## Transverse speed of sound and lattice thermal conductivity at 300 K for a set of crystals that contain selenium

This table contains the transverse speed of sound and lattice thermal conductivity at 300 K of 7 crystals that contain selenium. All values were obtained from calculations with PET-OMAD-S in UPET.

| crystal | transverse speed of sound (km/s) | lattice thermal conductivity at 300 K (W/(m K)) |
|---|---|---|
| SrSe (rock salt) | 2.398 | 12.8 |
| Zn3CdSe2S2 (P3m1) | 2.245 | 8.3 |
| Cd5Se4S (R3m) | 1.640 | 6.2 |
| GeSe (R3m) | 2.149 | 4.2 |
| Mg2AlAgSe4 (I-42m) | 1.969 | 2.5 |
| CsLaSe2 (R-3m) | 1.674 | 1.6 |
| AlAgHg2Se4 (I-42m) | 1.542 | 0.6 |

Of the crystals in the table, SrSe has the highest lattice thermal conductivity at 300 K (12.8 W/(m K)) and AlAgHg2Se4 the lowest (0.6 W/(m K)). The transverse speed of sound and the lattice thermal conductivity at 300 K tend to increase together: crystals with a higher transverse speed of sound mostly show a higher lattice thermal conductivity at 300 K. The tendency does not hold for Mg2AlAgSe4 and Cd5Se4S. The transverse speed of sound is 1.969 km/s for Mg2AlAgSe4 and 1.640 km/s for Cd5Se4S, but the lattice thermal conductivity at 300 K of Mg2AlAgSe4, 2.5 W/(m K), is lower than the 6.2 W/(m K) of Cd5Se4S.